We calculated the lattice parameter b, longitudinal speed of sound, Poisson's ratio and Young's modulus of 9 crystals of space group P1 with Stillinger-Weber, running the calculations in LAMMPS. The table gathers the results.

<table>
<tr><th>crystal</th><th>b (Å)</th><th>longitudinal speed of sound (km/s)</th><th>Poisson's ratio</th><th>Young's modulus (GPa)</th></tr>
<tr><td>Cd12TeSeS10</td><td>8.3437</td><td>4.65</td><td>0.23</td><td>93.47</td></tr>
<tr><td>Zn4Cd6Te3SeS6</td><td>8.3305</td><td>4.57</td><td>0.29</td><td>81.69</td></tr>
<tr><td>Zn2Cd3TeSeS3</td><td>8.2849</td><td>4.63</td><td>0.29</td><td>84.27</td></tr>
<tr><td>Zn2CdHgS4</td><td>7.9539</td><td>4.61</td><td>0.33</td><td>76.49</td></tr>
<tr><td>CdHg4Te4Se</td><td>7.8320</td><td>2.93</td><td>0.34</td><td>43.61</td></tr>
<tr><td>ZnCdHgTe3</td><td>7.7687</td><td>3.25</td><td>0.33</td><td>47.89</td></tr>
<tr><td>Zn4TeSe2S</td><td>7.7640</td><td>4.93</td><td>0.31</td><td>88.62</td></tr>
<tr><td>ZnCd2HgS4</td><td>7.7450</td><td>4.48</td><td>0.29</td><td>83.64</td></tr>
<tr><td>Zn2HgTe3</td><td>7.5719</td><td>3.40</td><td>0.39</td><td>39.30</td></tr>
</table>

Of all the crystals listed, Zn2HgTe3 has the highest Poisson's ratio and Cd12TeSeS10 the lowest Poisson's ratio, with 0.39 and 0.23. As a rough rule, crystals with a higher Young's modulus tend to have a lower Poisson's ratio.

The trend breaks for Zn4TeSe2S and Zn4Cd6Te3SeS6: Zn4TeSe2S has a higher Young's modulus (88.62 GPa, against 81.69 GPa for Zn4Cd6Te3SeS6), but the Poisson's ratio of Zn4TeSe2S is higher, at 0.31 against 0.29. If we take only the crystals that contain sulfur, there are 6 of them, and their mean Poisson's ratio is 0.29. The remaining ones come to 0.35.